# Crystals of space group P-4m2 that contain tellurium: elastic constant C13 and volume per atom

For 11 crystals of space group P-4m2 that contain tellurium, the elastic constant C13 and volume per atom listed here come from calculations with r2SCAN, carried out in VASP.

| crystal | C13 (GPa) | volume per atom (Å³) |
|---|---|---|
| Al3CuAs2Te2 | 50.1 | 25.030 |
| In3AuP2Te2 | 47.6 | 29.368 |
| In3CuP2Te2 | 45.9 | 27.922 |
| In3AgP2Te2 | 43.0 | 29.593 |
| GaAgTe2 | 39.1 | 30.674 |
| In3AuSb2Te2 | 37.6 | 34.326 |
| Hg4Te3Se | 37.4 | 34.063 |
| Cd4Te3Se | 36.9 | 33.661 |
| TlCuTe2 | 36.9 | 31.535 |
| In3AgSb2Te2 | 35.8 | 34.657 |
| HgCdTe2 | 34.9 | 35.410 |

Broadly speaking, a larger volume per atom goes hand in hand with a lower elastic constant C13 in this table. Not every crystal follows suit. Although In3AuSb2Te2 exceeds TlCuTe2 in volume per atom, with 34.326 Å³ against 31.535 Å³, its elastic constant C13 of 37.6 GPa is higher than that of TlCuTe2, which is 36.9 GPa. Going down the group for one element while the rest stays fixed gives an uneven path for the elastic constant C13: In3CuP2Te2 45.9 GPa, In3AgP2Te2 43.0 GPa, In3AuP2Te2 47.6 GPa.